**Computed minimum direct gap and density of crystals of space group P6_3mc**

Below are r2SCAN+rVV10 values of minimum direct gap and density for 12 crystals of space group P6_3mc, obtained with the unnamed code.

```
crystal,minimum direct gap (eV),density (g/cm³)
GaS,2.2,3.919
ZnIn2S4,0.5,4.420
GaSe,1.4,5.027
GaInSe2,0.9,5.271
GaTe,1.1,5.389
CdI2,2.8,5.647
ZnPbS2,2.1,5.899
PbI2,2.6,6.014
ZnPbSe2,1.6,6.667
SnC,1.1,6.804
MoTe2,1.1,7.454
PbO,2.2,8.857
```

Minimum direct gap and density show no clear relation in this table. Averaged over the 3 crystals that contain sulfur, the density is 4.746 g/cm³. The remaining crystals average 6.348 g/cm³. The density ranges from 3.919 g/cm³ for GaS to 8.857 g/cm³ for PbO.